Density, mean nearest-neighbour distance and band gap across crystals of space group C2/m that contain oxygen

I ran PBEsol calculations in the unnamed plane-wave code for 11 crystals of space group C2/m that contain oxygen, and the table collects their density, mean nearest-neighbour distance and band gap.

| crystal | density (g/cm³) | mean nearest-neighbour distance (Å) | band gap (eV) |
|---|---|---|---|
| Sr4IrSbO8 | 6.607 | 2.125 | 0.00 |
| Na2LiRh3O6 | 6.149 | 2.111 | 1.24 |
| TaNbO5 | 6.100 | 1.926 | 1.83 |
| In4PIO4 | 6.003 | 2.275 | 0.00 |
| Sr4RuSbO8 | 5.921 | 2.116 | 0.00 |
| Sr4RhSbO8 | 5.916 | 2.118 | 0.00 |
| Sr4CoSbO8 | 5.796 | 2.092 | 0.00 |
| Li2Cu2TeO6 | 5.104 | 1.963 | 0.72 |
| AlGaO3 | 4.768 | 1.807 | 3.33 |
| Li2AlGaO4 | 4.288 | 1.976 | 4.76 |
| Mn2P2O7 | 3.768 | 1.642 | 1.65 |

With almost equal mean nearest-neighbour distances, 1.963 Å for Li2Cu2TeO6 and 1.976 Å for Li2AlGaO4, the two still differ clearly in band gap: 0.72 eV against 4.76 eV. Crystals with a larger mean nearest-neighbour distance mostly have a smaller band gap, though not in every case. One exception is Li2AlGaO4: its mean nearest-neighbour distance is larger than that of Mn2P2O7 (1.976 Å against 1.642 Å), yet its band gap is larger (4.76 eV against 1.65 eV). Averaged over the 4 crystals that contain strontium, the band gap is 0.00 eV, against 1.93 eV for the rest.